# Density, volume per atom and band gap for a set of crystals of space group R3 that contain oxygen

The following values of the density, volume per atom and band gap refer to 12 crystals of space group R3 that contain oxygen and were obtained from r2SCAN calculations performed with GPAW 26.7.0. The column giving the mean atomic mass follows from the formula and therefore carries no computational uncertainty.

| crystal | mean atomic mass (u) | density (g/cm³) | volume per atom (Å³) | band gap (eV) |
|---|---|---|---|---|
| CsKSnH6O6 | 26 | 3.7 | 11.75 | 4.3 |
| AlGaIn2O6 | 42 | 6.4 | 10.88 | 2.8 |
| Al3Ga3WO12 | 35 | 6.1 | 9.59 | 3.5 |
| CsZnAs3O6 | 47 | 4.2 | 18.64 | 3.5 |
| YAlIn2O6 | 44 | 6.1 | 12.03 | 3.0 |
| ZnCuSn2O6 | 46 | 6.8 | 11.32 | 0.0 |
| LuYAl2O6 | 41 | 6.1 | 11.19 | 4.9 |
| Y2AlInO6 | 42 | 5.8 | 12.00 | 4.5 |
| ZnCdGe2O6 | 42 | 6.6 | 10.62 | 2.7 |
| LaYAl2O6 | 38 | 5.3 | 11.81 | 4.6 |
| BaSrScBiO6 | 57 | 6.7 | 14.32 | 2.7 |
| YSc2InO6 | 39 | 5.2 | 12.56 | 4.3 |

Of all entries, the band gap is largest for LuYAl2O6 and smallest for ZnCuSn2O6, the values being 4.9 eV and 0.0 eV respectively. A tendency can be seen for the density to be lower in those crystals whose band gap is larger. One departure from this pattern concerns LuYAl2O6 and CsZnAs3O6. The band gap of LuYAl2O6 is larger (4.9 eV against 3.5 eV), while its density is higher (6.1 g/cm³ against 4.2 g/cm³). LaYAl2O6 and CsKSnH6O6 likewise depart from the tendency: LaYAl2O6 has the larger band gap (4.6 eV against 4.3 eV), but its density of 5.3 g/cm³ is higher than that of CsKSnH6O6, which is 3.7 g/cm³. Calculations of this kind do not establish whether all of these crystals can be made, and some of them exist only on paper.